## Table of change in volume per atom and distance to the site's neighbours for point defects in crystals that contain sodium

Values of change in volume per atom and distance to the site's neighbours for 7 point defects in crystals that contain sodium are given below. They were computed with GPAW 26.7.0 using LDA.

| crystal | crystal structure | defect | change in volume (%) | mean distance to neighbours (Å) |
|---|---|---|---|---|
| NaBiF4 | R-3m | Zn-doped, cell of 24 atoms | -5.8 | 2.252 |
| KNaH2 | P4/mmm | 25% Sr | -1.1 | 2.450 |
| NaLaMg4Bi4 | P2/m | 25% Te | -1.1 | 3.083 |
| NaGe3P3 | Pmc2_1 | Ca-doped, cell of 28 atoms | -0.4 | 2.930 |
| NaLi3S2 | Fd-3m | Zn-doped, cell of 24 atoms | -0.1 | 2.653 |
| Na2LiF4 | spinel | 25% In | 0.3 | 2.067 |
| NaCu4S4 | P-3m1 | 25% Cl | 8.1 | 2.568 |

In this table, change in volume per atom does not follow distance to the site's neighbours in any clear way.